Calculated band gap, volume per atom and density for crystals that contain oxygen

Here you will find calculated values of the band gap, volume per atom and density for 13 crystals that contain oxygen. The calculations were done with WC in SIESTA 5.4.2.

| crystal | band gap (eV) | volume per atom (Å³) | density (g/cm³) |
|---|---|---|---|
| Hf3NbO8 (Amm2) | 0.0 | 10.8 | 9.69 |
| AlInO3 (P6_3/mmc) | 2.1 | 11.1 | 5.68 |
| CaTiO3 (I4/mcm) | 2.3 | 11.1 | 4.06 |
| AlGaAg2O4 (P2/m) | 1.0 | 11.6 | 6.72 |
| GaInO3 (P6_3/mmc) | 1.3 | 11.8 | 6.55 |
| Ba2H3NO6 (P-62m) | 2.4 | 12.7 | 4.21 |
| KBa2Ta3O9 (P-3m1) | 0.0 | 13.3 | 8.33 |
| PbCO3 (Pnma) | 3.1 | 13.3 | 6.66 |
| LuYBi2O6 (P3m1) | 1.8 | 14.2 | 9.07 |
| Ba2SrCaO8 (Immm) | 2.6 | 14.6 | 5.02 |
| LaTaO4 (I-4m2) | 2.2 | 16.1 | 6.61 |
| PbO (rock salt) | 0.0 | 17.6 | 10.50 |
| BaO (rock salt) | 1.9 | 20.9 | 6.09 |

The volume per atom ranges from 10.8 Å³ for Hf3NbO8 to 20.9 Å³ for BaO. Knowing the density of a crystal in this set does not tell you much about its volume per atom. To obtain the density, divide the mean atomic mass, in u, by the volume per atom, in Å³. The factor 1.6605 then turns the result into g/cm³. GaInO3 and LaTaO4 are a useful pair to compare. Their density is nearly equal, 6.55 g/cm³ and 6.61 g/cm³, while the volume per atom differs clearly, 11.8 Å³ and 16.1 Å³.